**Table of band gap and energy above the bulk for sheets that contain bromine**

The table below lists the band gap and energy above the bulk of 18 sheets that contain bromine, as calculated with r2SCAN+D3(BJ) in GPAW.

| crystal | form | band gap (eV) | energy above the bulk (J/m²) |
|---|---|---|---|
| NbSeSBr2 | 2 layers | 1.347 | 0.27 |
| SbBr3 | 4 layers | 2.951 | 0.16 |
| TiBrO | single layer | 0.000 | 0.27 |
| ZrHf2TiBr4N4 | 2 layers | 1.492 | 0.26 |
| BiBr3 | single layer | 3.356 | 0.16 |
| ZnCdBr2Cl2 | single layer | 4.226 | 0.19 |
| AuBr | 3 layers | 1.897 | 0.28 |
| CdBr2 | single layer | 3.978 | 0.19 |
| Ag2IBr | 3 layers | 1.335 | 0.26 |
| InBr3 | 2 layers | 3.355 | 0.18 |
| Mg4I5Br3 | single layer | 4.423 | 0.18 |
| MoTe4Br | single layer | 1.293 | 0.33 |
| WAsBr | 2 layers | 0.000 | 0.79 |
| ZrPbBr6 | 3 layers | 2.946 | 0.16 |
| ZrBrN | 3 layers | 2.247 | 0.24 |
| NbS2Br2 | single layer | 1.912 | 0.25 |
| CdGeBr6 | 2 layers | 1.793 | 0.20 |
| YBr | single layer | 0.000 | 0.23 |

When the crystals are compared in pairs, the one with the higher energy above the bulk usually has the smaller band gap. Compare AuBr and YBr: the energy above the bulk is higher for AuBr (0.28 J/m² against 0.23 J/m²), whereas the band gap of AuBr is larger (1.897 eV against 0.000 eV). This does not follow the tendency.